Here we look at 18 films with (11-20) faces. Their minimum direct gap and electron affinity, as listed below, are results of calculations with r2SCAN+D4, performed in VASP. The crystal structures used here had previously been relaxed with PBEsol.

| crystal | crystal structure | film | minimum direct gap (eV) | electron affinity (eV) |
|---|---|---|---|---|
| NaBiSeS(11-20) | R3m | 4.1 Å | 2.7 | 2.59 |
| Al2AsP(11-20) | R3m | 7.9 Å | 1.9 | 4.29 |
| B2PN(11-20) | – | 7 Å, P at the surface | 1.1 | 4.71 |
| LiAlO2(11-20) | R-3m | 7.0 Å | 3.9 | 2.00 |
| LiGaO2(11-20) | R-3m | 8.7 Å | 3.2 | 3.06 |
| MgZnTe2(11-20) | R3m | 8.8 Å | 2.7 | 3.13 |
| MgHg2SeS2(11-20) | P3m1 | 8.4 Å | 1.6 | 4.40 |
| BaAg2S2(11-20) | P-3m1 | 8.6 Å | 1.5 | 2.60 |
| GaIn2SbAs2(11-20) | P3m1 | 6.5 Å | 0.7 | 4.53 |
| BeO(11-20) | wurtzite | 10.8 Å | 6.9 | 0.86 |
| InAlSb2(11-20) | P3m1 | 8.9 Å | 1.6 | 3.86 |
| CdO(11-20) | wurtzite | 7.3 Å | 1.0 | 5.12 |
| B10Sb2P3N5(11-20) | – | 7 Å, Sb at the surface | 1.1 | 3.92 |
| CaIn2P2(11-20) | P6_3/mmc | 4.0 Å | 0.8 | 3.44 |
| GaInN2(11-20) | P3m1 | 8.4 Å | 1.1 | 4.50 |
| CdTe(11-20) | wurtzite | 9.2 Å | 2.2 | 3.48 |
| B10As2P3N5(11-20) | – | 7 Å, As at the surface | 1.2 | 4.43 |
| CaLi4MgSi2(11-20) | R3m | 11.2 Å | 0.4 | 3.31 |

Among these crystals, the electron affinity is largest for CdO(11-20) and smallest for BeO(11-20), with values of 5.12 eV and 0.86 eV respectively. In most cases, a crystal whose minimum direct gap is larger has an electron affinity that is smaller. The tendency does not hold for every pair. Compare B10As2P3N5(11-20) and CaLi4MgSi2(11-20): B10As2P3N5(11-20) has the larger minimum direct gap (1.2 eV against 0.4 eV), while its electron affinity is larger (4.43 eV against 3.31 eV). A further exception concerns MgHg2SeS2(11-20) and CaIn2P2(11-20): MgHg2SeS2(11-20) has the larger minimum direct gap (1.6 eV against 0.8 eV), yet its electron affinity is larger than that of CaIn2P2(11-20) (4.40 eV against 3.44 eV).